### Formation energy and mean nearest-neighbour distance of crystals of space group Fm-3m

For 7 crystals of space group Fm-3m, the table reports the formation energy and mean nearest-neighbour distance. These are calculated values: the unnamed code was used with PBEsol throughout. The mean atomic mass depends only on the formula and is listed for reference, not as a calculated result.

\begin{tabular}{lrrr}
\hline
crystal & mean atomic mass (u) & formation energy (eV/atom) & mean nearest-neighbour distance (Å) \\
\hline
Ba2AlOsSe6 & 97 & -0.8042 & 2.68 \\
Cs2WCl6 & 74 & -1.4502 & 2.64 \\
Sr2MgReS6 & 58 & -1.0398 & 2.54 \\
K2AgPdF6 & 41 & -1.8638 & 2.27 \\
La2TiMnO6 & 48 & -2.9928 & 2.07 \\
ZrCoF6 & 33 & -2.9290 & 2.00 \\
TiCoF6 & 28 & -2.7514 & 1.89 \\
\hline
\end{tabular}

As a general tendency, the formation energy is higher where the mean nearest-neighbour distance is larger. Compare La2TiMnO6 with TiCoF6. Although La2TiMnO6 has the larger mean nearest-neighbour distance (2.07 Å, against 1.89 Å for TiCoF6), its formation energy of -2.9928 eV/atom is lower than the -2.7514 eV/atom of TiCoF6.